The workflow computed density of states near the Fermi level, lattice parameter a and density for 8 crystals of space group I4/mmm that contain fluorine. It used r2SCAN as the method and VASP 6.6.1 as the program. The results are collected in the following table. The mean atomic mass is not a calculated result. It follows directly from the chemical formula.

| crystal | DOS within 0.2 eV of the Fermi level (states/eV per atom) | mean atomic mass (u) | a (Å) | density (g/cm³) |
|---|---|---|---|---|
| K2AgF4 | 0.361 | 37.44 | 4.2583 | 3.570 |
| CuF | 0.459 | 41.27 | 3.0151 | 5.896 |
| Sr2Ti2P2OF2 | 0.377 | 42.99 | 4.0059 | 4.183 |
| ZrF2 | 0.659 | 43.07 | 3.9673 | 5.642 |
| Sr2Ti2As2OF2 | 0.384 | 52.76 | 4.0421 | 4.939 |
| Sr2Ti2Sb2OF2 | 0.406 | 63.17 | 4.1054 | 5.315 |
| HfF2 | 0.515 | 72.16 | 3.9387 | 9.887 |
| Sr2Ti2Bi2OF2 | 0.414 | 82.55 | 4.1161 | 6.739 |

Crystals with a higher density mostly have a higher density of states near the Fermi level as well. The tendency does not hold for every pair. For Sr2Ti2Bi2OF2, the density is higher than for ZrF2 (6.739 g/cm³ and 5.642 g/cm³), but the density of states near the Fermi level is lower (0.414 states/eV per atom and 0.659 states/eV per atom). Going down the group in the series Sr2Ti2P2OF2 0.377 states/eV per atom, Sr2Ti2As2OF2 0.384 states/eV per atom, Sr2Ti2Sb2OF2 0.406 states/eV per atom, Sr2Ti2Bi2OF2 0.414 states/eV per atom, the density of states near the Fermi level increases at every step. Of all crystals in the table, ZrF2 has the highest density of states near the Fermi level, with 0.659 states/eV per atom. K2AgF4 has the lowest, with 0.361 states/eV per atom. Consider the 4 crystals that contain oxygen. Their density of states near the Fermi level averages 0.395 states/eV per atom. The remaining crystals average 0.498 states/eV per atom.

Calculations of this kind do not establish that a crystal can be made. Some of the crystals here exist only on paper.